### Computed values of maximum shift of a host atom and outward shift of the neighbours for point defects in crystals that contain carbon

Calculated values of maximum shift of a host atom and outward shift of the neighbours are given below for 9 point defects in crystals that contain carbon. All were obtained with MACE-MPA-0+D3(BJ) using MACE 0.3.16.

\begin{tabular}{lrrrr}
\hline
crystal & crystal structure & defect & max. shift of a host atom (Å) & mean outward shift of neighbours (Å) \\
\hline
SiC & P6\_3mc & C-on-Si antisite (site 2 of 3), cell of 48 atoms & 0.210 & -0.196 \\
ZrSiC2 & R3m & Si vacancy, cell of 27 atoms & 0.742 & 0.639 \\
SiSnC2 & P3m1 & Sn vacancy (site 1 of 3), cell of 35 atoms & 0.184 & 0.062 \\
Si3CO8 & C2 & O vacancy (site 2 of 4), cell of 23 atoms & 0.586 & -0.310 \\
Na2CO3 & C2/m & O vacancy (site 1 of 2), cell of 35 atoms & 0.477 & -0.261 \\
Si5SnC6 & P3m1 & C vacancy (site 3 of 6), cell of 47 atoms & 0.134 & -0.095 \\
Si2SnC3 & P3m1 & Sn vacancy, cell of 23 atoms & 0.148 & -0.084 \\
Ga2CS & R3m & Ga vacancy (4-fold site), cell of 27 atoms & 0.295 & 0.295 \\
Si4SnC5 & P3m1 & Si vacancy (site 3 of 4), cell of 29 atoms & 0.338 & 0.296 \\
\hline
\end{tabular}

Of all entries, the outward shift of the neighbours is largest for the Si vacancy in ZrSiC2 (0.639 Å) and smallest for the O vacancy in Si3CO8 (-0.310 Å). The maximum shift of a host atom and the outward shift of the neighbours do not appear to be related in any clear way here.